# Crystals of space group P-4m2 that contain tellurium: calculated band gap and lattice parameter a

The following table contains calculated values of the band gap and lattice parameter a for 11 crystals of space group P-4m2 that contain tellurium. The calculations were performed in VASP with SCAN.

```
crystal,band gap (eV),a (Å)
KNa3Te2,2.54,5.30
Mg2TeSe,2.50,4.38
K3NaTe2,2.47,5.63
MgZnTe2,1.97,4.42
NaMgCuTe2,1.43,4.48
ZnCdTe2,1.16,4.45
NaZnCuTe2,0.74,4.41
NaCdCuTe2,0.56,4.54
ZnPbTe2,0.30,4.50
NaCuHgTe2,0.00,4.57
Hg2TeS,0.00,4.40
```

The lattice parameter a ranges from 4.38 Å for Mg2TeSe to 5.63 Å for K3NaTe2. The values of band gap do not follow those of lattice parameter a in any recognizable pattern here.